## Sheets that contain selenium: calculated band gap and ionisation energy

The table below lists the band gap and ionisation energy of 10 sheets that contain selenium, calculated with HSE06@PBE in GPAW. Prior to the calculations, each structure was relaxed with r2SCAN+D3(BJ).

| crystal | form | band gap (eV) | ionisation energy (eV) |
|---|---|---|---|
| ZrHf2Se2S4 | 2 layers | 1.723 | 6.5 |
| GaIn2Se3 | single layer | 2.453 | 6.3 |
| GeSn3Se8 | single layer | 1.103 | 6.3 |
| Hf3Se5S | single layer | 1.534 | 6.1 |
| ZrHfSe4 | 2 layers | 1.286 | 6.0 |
| Ga2In4TeSe5 | single layer | 1.834 | 5.9 |
| InSe | 4 layers | 1.929 | 5.8 |
| W2MoSe2S4 | single layer | 2.166 | 5.7 |
| MoSe2 | 2 layers | 1.713 | 5.3 |
| MoTeSe | 4 layers | 0.970 | 5.0 |

At the top of the ionisation energy range sits ZrHf2Se2S4 with 6.5 eV. At the bottom is MoTeSe with 5.0 eV. In this set, knowing the ionisation energy of a crystal says little about its band gap. Averaged over the 3 crystals that contain molybdenum, the ionisation energy is 5.3 eV, against 6.1 eV for the rest.